A comparison of formation energy and lattice parameter a in crystals of space group R-3c that contain selenium

Calculations with MACE-MPA-0 in MACE 0.3.16 provided the formation energy and lattice parameter a of 6 crystals of space group R-3c that contain selenium, which are presented in the following table. The mean atomic mass given in the table is not a calculated quantity. It follows directly from the chemical formula.

<table>
<tr><th>crystal</th><th>formation energy (eV/atom)</th><th>a (Å)</th><th>mean atomic mass (u)</th></tr>
<tr><td>LuScSe3</td><td>-1.50</td><td>7.21</td><td>91</td></tr>
<tr><td>CdSeO3</td><td>-0.71</td><td>5.65</td><td>48</td></tr>
<tr><td>LiNbSe3</td><td>-0.68</td><td>6.81</td><td>67</td></tr>
<tr><td>AlGaSe3</td><td>-0.54</td><td>6.58</td><td>67</td></tr>
<tr><td>AlInSe3</td><td>-0.53</td><td>6.79</td><td>76</td></tr>
<tr><td>ZnSe3C</td><td>0.23</td><td>6.09</td><td>63</td></tr>
</table>

The lattice parameter a ranges from 5.65 Å for CdSeO3 to 7.21 Å for LuScSe3. Crystals with a higher mean atomic mass tend to have a larger lattice parameter a as well, although the trend is not without exceptions. An exception is AlInSe3. Its mean atomic mass (76 u) is higher than that of LiNbSe3 (67 u), yet its lattice parameter a, 6.79 Å, is smaller than the 6.81 Å of LiNbSe3.